Sheets that contain sulfur: electron affinity and ionisation energy

We look at 8 sheets that contain sulfur. Their electron affinity and ionisation energy were calculated with PBEsol. The code was GPAW. These calculations start from structures relaxed with r2SCAN.

| crystal | electron affinity (eV) | ionisation energy (eV) |
|---|---|---|
| BiSbTe2S | 4.328 | 5.108 |
| Hf3TiS8 | 5.572 | 6.279 |
| ZrHf2TiS8 | 5.573 | 6.292 |
| Bi2Sb2Te4SeS | 4.350 | 5.053 |
| Zr3TiS8 | 5.632 | 6.316 |
| WSeS | 3.769 | 5.411 |
| W2MoSe2S4 | 4.003 | 5.646 |
| ZrPtSn2Se4S4 | 5.352 | 6.001 |

Ionisation energy and electron affinity tend to go together. Where the ionisation energy is higher, the electron affinity is usually larger too. WSeS and Bi2Sb2Te4SeS are one exception. The ionisation energy of WSeS is higher (5.411 eV against 5.053 eV). But its electron affinity is smaller (3.769 eV against 4.350 eV). The mean electron affinity is 5.592 eV for the 3 crystals that contain titanium, and 4.360 eV for the others. The electron affinity ranges from 3.769 eV for WSeS to 5.632 eV for Zr3TiS8.